Set: 19 crystals that contain rhenium. Quantities: elastic constant C12, shear modulus, elastic constant C11 and mean nearest-neighbour distance. Source: PBEsol calculations in the unnamed code.

```
crystal    structure  C12 (GPa)  shear modulus (GPa)  C11 (GPa)  mean nearest-neighbour distance (Å)
Pt3Re         I4/mmm     259.15                156.2        479                                 2.73
Ta2Re3          R-3m     232.47                151.5        524                                 2.72
NbRe2      CdI2 type     225.82                132.4        488                                 2.71
Re2W3           R-3m     261.29                158.2        568                                 2.68
TiRe2       P6_3/mmc     246.01                 72.3        382                                 2.66
ReW3        P4_2/mmc     192.56                139.1        608                                 2.57
Al2Re       P6_3/mmc     118.92                 51.2        148                                 2.52
GaRe3          Pm-3n     199.00                100.6        533                                 2.51
ReTeS          F-43m      54.33                 46.5        135                                 2.48
TaReMoP3         P-6     142.89                136.8        353                                 2.44
ReMoS6          P4/m      61.06                 56.5        271                                 2.20
Ba2LiReO6      Fm-3m      74.40                 49.3        137                                 2.10
LiRePb2O6      Fm-3m      88.72                 41.5        144                                 2.08
Sr2LiReO6      Fm-3m      73.52                 58.6        164                                 2.07
BaReF6          R-3m      41.32                 22.3         82                                 2.06
RePbF6          R-3m      62.19                 10.3         72                                 2.05
Ca2LiReO6      Fm-3m      76.40                 59.6        181                                 2.04
NaInRe2O8        I-4      15.29                  5.5         35                                 1.89
CrReO4         P-43m      78.90                 14.3         96                                 1.81
```

In most cases, where the shear modulus is higher, the elastic constant C12 is higher. Not all pairs follow the trend. ReMoS6 has a higher shear modulus than CrReO4 (56.5 GPa vs. 14.3 GPa). Its elastic constant C12 is lower, though: 61.06 GPa vs. 78.90 GPa. One element changes down a group: Ca2LiReO6 76.40 GPa, Sr2LiReO6 73.52 GPa, Ba2LiReO6 74.40 GPa. The elastic constant C12 does not move in one direction throughout. Calculations like these do not tell whether a crystal can actually be made. Several of the crystals here exist only on paper.